## Computed formation energy and volume per atom of selected crystals that contain lanthanum

For 14 crystals that contain lanthanum, the formation energy and volume per atom were calculated with PBEsol, using VASP 6.6.1, and are summarised in the table.

| crystal | structure | formation energy (eV/atom) | volume per atom (Å³) |
|---|---|---|---|
| La2YCd3 | P-3m1 | -0.3172 | 27.64 |
| SrLaCd4 | F-43m | -0.3219 | 25.64 |
| LaTeO | Cmce | -2.4417 | 22.89 |
| LaLuMgS4 | I4mm | -1.6583 | 21.46 |
| LaScAl4 | F-43m | -0.4428 | 20.00 |
| LaAl3Cu | I4mm | -0.4749 | 19.20 |
| La2Al3Ga3PdPt3 | P3m1 | -0.9009 | 18.13 |
| RbLaTiO4 | I4mm | -2.9671 | 16.21 |
| La2ZrPbO6 | P4/mmm | -2.4178 | 15.25 |
| La2Sc2N3F3 | Pm | -2.5288 | 14.83 |
| CaLaScO4 | I4mm | -2.8303 | 14.39 |
| La2LuYO6 | P3m1 | -3.5731 | 14.36 |
| La4B2O5 | C2/m | -2.4670 | 14.10 |
| SrLaAgTeO6 | F-43m | -1.8709 | 14.04 |

At the ends of the range of the volume per atom stand La2YCd3 (27.64 Å³) and SrLaAgTeO6 (14.04 Å³). A general tendency is seen: as the formation energy becomes higher, the volume per atom mostly becomes larger too. The tendency does not hold for SrLaAgTeO6 compared with RbLaTiO4. With formation energy values of -1.8709 eV/atom and -2.9671 eV/atom, their volumes per atom are 14.04 Å³ and 16.21 Å³, so the volume per atom of SrLaAgTeO6 is smaller. Averaged over the 7 crystals that contain oxygen, the volume per atom is 15.89 Å³. For the remaining crystals the average is 20.99 Å³.